### Calculated minimum direct gap and volume per atom for crystals of three elements

Calculations with r2SCAN in GPAW gave the minimum direct gap and volume per atom for 9 crystals of three elements, which are tabulated below. The column for mean atomic mass followed from the composition alone and did not depend on the calculations.

<table>
<tr><th>crystal</th><th>structure</th><th>minimum direct gap (eV)</th><th>mean atomic mass (u)</th><th>volume per atom (Å³)</th></tr>
<tr><td>CsK2P</td><td>Heusler</td><td>1.81</td><td>60.5</td><td>33.438</td></tr>
<tr><td>Cd2TeSe</td><td>Cm</td><td>0.94</td><td>107.8</td><td>31.759</td></tr>
<tr><td>Zn3HgTe4</td><td>P3m1</td><td>0.89</td><td>113.4</td><td>30.064</td></tr>
<tr><td>Al4Sb3P</td><td>Pmm2</td><td>1.02</td><td>63.0</td><td>26.903</td></tr>
<tr><td>Cu3AgBr4</td><td>P-43m</td><td>0.78</td><td>77.3</td><td>24.660</td></tr>
<tr><td>LiBiS2</td><td>R-3m</td><td>1.74</td><td>70.0</td><td>21.592</td></tr>
<tr><td>NaNbS2</td><td>P6_3/mmc</td><td>1.54</td><td>45.0</td><td>17.869</td></tr>
<tr><td>GaCuS2</td><td>R3m</td><td>0.63</td><td>49.3</td><td>17.378</td></tr>
<tr><td>KClF4</td><td>I4/mcm</td><td>4.03</td><td>25.1</td><td>16.636</td></tr>
</table>

The extremes of the volume per atom were 33.438 Å³ for CsK2P and 16.636 Å³ for KClF4. The volume per atom tended to rise with the mean atomic mass. The comparison of Cu3AgBr4 with CsK2P ran counter to this: a mean atomic mass of 77.3 u against 60.5 u came with a volume per atom of 24.660 Å³ against 33.438 Å³, so the volume per atom of Cu3AgBr4 was smaller. The mean volume per atom was 18.946 Å³ among the 3 crystals that contain sulfur and 27.243 Å³ among the others.